Computed density and lattice parameter a of crystals with the bcc structure

For 11 crystals with the bcc structure I ran PET-MAD-S 1.6 calculations in UPET 0.3.1. The table gives the resulting density and lattice parameter a.

```
crystal  density (g/cm³)  a (Å)
Rb                 1.515  5.722
Mg                 1.794  3.557
Sc                 2.966  3.692
Si                 3.300  3.046
Sb                 7.536  3.772
Ni                 9.354  2.752
Pb                11.004  3.969
Tl                11.114  3.938
Bi                11.198  3.957
Hf                13.434  3.534
Pt                20.612  3.156
```

Rb has the largest lattice parameter a in the table, 5.722 Å. Ni has the smallest, 2.752 Å. The density does not track the lattice parameter a here, as far as I can see. The lattice parameter a hardly differs between Mg (3.557 Å) and Hf (3.534 Å). The density does: 1.794 g/cm³ against 13.434 g/cm³.